We calculated the ionisation energy, electron affinity and minimum direct gap of 9 films that contain magnesium with rSCAN in VASP. The results are collected in the table. Before these calculations, all structures had been relaxed with r2SCAN.

```
crystal          crystal structure    film  ionisation energy (eV)  electron affinity (eV)  minimum direct gap (eV)
MgO(001)                 rock salt   8.4 Å                     5.5                     1.3                     4.22
MgHf2O5(001)                  Cmcm   5.2 Å                     5.8                     2.0                     4.16
Mg3Se2S(11-20)                P3m1   6.2 Å                     6.2                     3.0                     3.24
MgSe(110)              zinc blende   8.4 Å                     6.6                     3.2                     3.41
Mg2Si(311)            antifluorite  11.4 Å                     3.8                     3.6                     0.18
Mg2Ge(110)            antifluorite  11.2 Å                     4.1                     3.7                     0.46
Mg5Te3Se2(100)                C2/m  13.7 Å                     5.5                     3.8                     1.69
CaMg2Sb2(10-11)              P-3m1  10.6 Å                     5.2                     3.9                     1.39
MgSnAs2(110)                 I-42d  10.8 Å                     5.5                     4.4                     1.20
```

As a tendency, the electron affinity is smaller for the crystals with a larger minimum direct gap. CaMg2Sb2(10-11) does not follow this tendency: its minimum direct gap is larger than that of Mg2Si(311) (1.39 eV compared with 0.18 eV), yet its electron affinity is larger (3.9 eV compared with 3.6 eV). Of the crystals listed, MgSnAs2(110) has the largest electron affinity (4.4 eV) and MgO(001) the smallest (1.3 eV).